### Band gap and density across crystals of space group Cm that contain oxygen

What follows are the calculated band gap and density of 15 crystals of space group Cm that contain oxygen. The method was WC, and the program was SIESTA 5.4.2.

| crystal | band gap (eV) | density (g/cm³) |
|---|---|---|
| Li3AlGa2S5O | 1.50 | 3.3 |
| ScAl3O6 | 4.12 | 3.6 |
| Al2SiGeO7 | 3.44 | 3.8 |
| MgZnSiO4 | 2.58 | 3.9 |
| Mg3CdO4 | 1.74 | 3.9 |
| Al3GaO6 | 3.62 | 4.2 |
| MgZnGeO4 | 1.40 | 4.5 |
| La2SiGeO7 | 4.20 | 4.9 |
| Y2HfTiO7 | 4.22 | 5.1 |
| YAl2InO6 | 2.39 | 5.2 |
| AlGa3O6 | 2.43 | 5.3 |
| Al2GaInO6 | 2.32 | 5.3 |
| Zr2HfTiO8 | 2.84 | 5.5 |
| Zr2HfNbO8 | 0.00 | 5.8 |
| Ga3InO6 | 1.63 | 6.0 |

The density spans a range from 3.3 g/cm³ for Li3AlGa2S5O to 6.0 g/cm³ for Ga3InO6. Knowing the density of a crystal here says little about its band gap. On average, the density is 5.5 g/cm³ for the 3 crystals that contain indium. For the rest, it is 4.5 g/cm³.